## Minimum direct gap and effective hole mass of crystals that contain selenium

In the following table, 15 crystals that contain selenium are compared by their minimum direct gap and effective hole mass. These values come from calculations with WC in FLEUR MaX-R8.1. A separate method, PBEsol, was used to relax the crystal structures before these calculations were made. Unlike the other columns, the mean atomic mass was not calculated in the runs but simply worked out from the formula.

\begin{tabular}{lrrrr}
\hline
crystal & structure & mean atomic mass (u) & minimum direct gap (eV) & hole mass (mₑ) \\
\hline
MgSe & wurtzite & 52 & 2.502 & 0.522 \\
BaCuSeF & P4/nmm & 75 & 1.334 & 0.649 \\
BeSe & zinc blende & 44 & 4.245 & 0.352 \\
HgPbSe2 & P3m1 & 141 & 0.540 & 0.514 \\
NbAg3Se4 & P-43m & 92 & 1.776 & 0.596 \\
Cd2TeSe & P-4m2 & 108 & 0.394 & 0.113 \\
VCu3Se4 & P-43m & 70 & 1.210 & 0.566 \\
MgSe & rock salt & 52 & 2.521 & 0.345 \\
ZnPbSeS & R3m & 96 & 1.441 & 0.623 \\
SrPb3Se2S2 & R-3m & 116 & 0.682 & 0.198 \\
CaSe & rock salt & 60 & 2.846 & 0.379 \\
SrSe & rock salt & 83 & 2.630 & 0.403 \\
MgPb2SeS2 & P3m1 & 97 & 1.518 & 0.664 \\
In4SeS3 & Pm & 79 & 1.335 & 0.305 \\
ZnSe & zinc blende & 72 & 1.207 & 0.212 \\
\hline
\end{tabular}

The effective hole mass ranges from 0.113 mₑ for Cd2TeSe up to 0.664 mₑ for MgPb2SeS2. Comparing the minimum direct gap with the effective hole mass does not show a clear pattern in this table. The series MgSe (rock salt) 0.345 mₑ, CaSe 0.379 mₑ, SrSe 0.403 mₑ changes only one element, which moves down a group of the periodic table. The effective hole mass increases at each step.